### Computed density and volume per atom for crystals that contain antimony

This brief covers 10 crystals that contain antimony. Their density and volume per atom, as listed in the table, were calculated with PBEsol in GPAW 26.7.0.

| crystal | structure | density (g/cm³) | volume per atom (Å³) |
|---|---|---|---|
| Ge2Sb2Te5 | Cm | 6.380 | 29.7 |
| AlGa2Sb3 | Imm2 | 5.120 | 28.7 |
| Al2Ga2SbAs3 | Pmm2 | 4.600 | 24.4 |
| Ag5Bi3Sb4 | Pmm2 | 9.458 | 24.2 |
| Al3SbAsP | Cm | 3.569 | 23.9 |
| Al2GaBSb2As2 | Cm | 4.776 | 22.9 |
| AlB3Sb4 | P-43m | 5.546 | 20.5 |
| NiSb | NiAs type | 8.934 | 16.8 |
| Al4SbAsN2 | P3m1 | 4.352 | 15.9 |
| SbO2 | C2/c | 6.700 | 12.7 |

Among the crystals listed, Ag5Bi3Sb4 has the highest density (9.458 g/cm³) and Al3SbAsP the lowest (3.569 g/cm³). The volume per atom and the density of these crystals do not appear to be related in any systematic way. Density follows directly from two quantities: the mean atomic mass and the volume per atom. The first divided by the second, in u and Å³, and then multiplied by 1.6605, yields the density in g/cm³. For the 6 crystals that contain aluminium, the density averages 4.660 g/cm³. The remaining crystals average 7.868 g/cm³.